**Results for crystals of space group I4/mmm that contain ruthenium: formation energy, maximum atomic spin moment and lattice parameter a**

For 7 crystals of space group I4/mmm that contain ruthenium, the formation energy, maximum atomic spin moment and lattice parameter a were calculated with PBE+U using VASP 6.6.1. The results are tabulated below.

| crystal | formation energy (eV/atom) | max. spin moment of an atom (μB) | a (Å) |
|---|---|---|---|
| Gd2In9Ru5 | −0.10 | 6.95 | 6.666 |
| Gd2Ga9Ru5 | −0.47 | 6.91 | 6.198 |
| Sr5Co2RuO10 | −2.25 | 2.33 | 5.218 |
| Ba5Fe2RuO10 | −2.31 | 4.13 | 5.587 |
| Sr2FeRuO6 | −2.34 | 4.26 | 5.620 |
| Ba2CrRuO6 | −2.46 | 2.81 | 5.671 |
| Ca4V3RuO12 | −2.70 | 1.17 | 7.734 |

No clear relation between the lattice parameter a and the maximum atomic spin moment appeared in this table. The largest lattice parameter a in the table belonged to Ca4V3RuO12 (7.734 Å), the smallest to Sr5Co2RuO10 (5.218 Å).